Calculated density and volume per atom of crystals that contain ruthenium

Listed below are 16 crystals that contain ruthenium together with their density and volume per atom, as calculated with LDA in the unnamed plane-wave code. It should be kept in mind that the mean atomic mass follows from the formula alone and is not a computed result.

```
crystal   structure  density (g/cm³)  mean atomic mass (u)  volume per atom (Å³)
TaRu         P4/mmm            15.41                   141                 15.19
HfRu      CsCl type            14.41                   140                 16.11
RuBi      rock salt            12.90                   155                 19.96
VRu       CsCl type             9.85                    76                 12.81
RuAs      rock salt             9.50                    88                 15.38
RuSi      CsCl type             8.86                    65                 12.11
AlRu      CsCl type             8.25                    64                 12.89
BaRu2As2     I4/mmm             8.05                    98                 20.19
LaRuAsO      P4/nmm             7.98                    83                 17.21
SrRu2As2     I4/mmm             7.91                    88                 18.46
RuB2           Pmmn             7.82                    41                  8.68
LaRuSi       P4/nmm             7.32                    89                 20.27
YRu2Si2      I4/mmm             7.24                    69                 15.93
Al3Ru2       I4/mmm             7.15                    57                 13.16
Al2Ru          Fddd             6.41                    52                 13.39
Al6Ru          Cmcm             4.10                    38                 15.21
```

In this set, no crystal exceeds LaRuSi in volume per atom (20.27 Å³), and none falls below RuB2 (8.68 Å³). As a rule, crystals with a larger volume per atom also tend to have a higher mean atomic mass, though the tendency is not strict.

A counterexample is provided by LaRuAsO and TaRu. With a volume per atom of 17.21 Å³, LaRuAsO lies above TaRu at 15.19 Å³, but its mean atomic mass, at 83 u, is lower than the 141 u found for TaRu. The pair of Al6Ru and VRu also runs against the trend. The volume per atom of Al6Ru is larger, at 15.21 Å³ compared with 12.81 Å³ for VRu, but its mean atomic mass of 38 u is lower than the 76 u found for VRu.